I ran PBEsol calculations in the unnamed code for 6 crystals of three elements, and the table gives the birefringence and longitudinal speed of sound that came out of them. The column for mean atomic mass needs no calculation. It follows from the formula of each crystal.

| crystal | birefringence, extraordinary less ordinary index | mean atomic mass (u) | longitudinal speed of sound (km/s) |
|---|---|---|---|
| BaZrO3 (cubic perovskite) | 0.00 | 55.3 | 6.837 |
| BaSnO3 (cubic perovskite) | 0.00 | 60.8 | 6.233 |
| YAl3O6 (R3) | −0.04 | 26.6 | 8.560 |
| CaPbCl4 (R-3m) | 0.00 | 64.8 | 3.814 |
| CdTiO3 (R3c) | −0.17 | 41.7 | 6.157 |
| MgZnF4 (I4_1md) | 0.02 | 27.6 | 6.293 |

A higher longitudinal speed of sound usually goes with a lower mean atomic mass here. Compare BaZrO3 with CdTiO3. Although BaZrO3 has the higher longitudinal speed of sound, 6.837 km/s against 6.157 km/s, its mean atomic mass of 55.3 u is higher than that of CdTiO3, 41.7 u. A similar longitudinal speed of sound does not guarantee a similar mean atomic mass. BaSnO3 has 6.233 km/s and CdTiO3 has 6.157 km/s, but their mean atomic masses are 60.8 u and 41.7 u.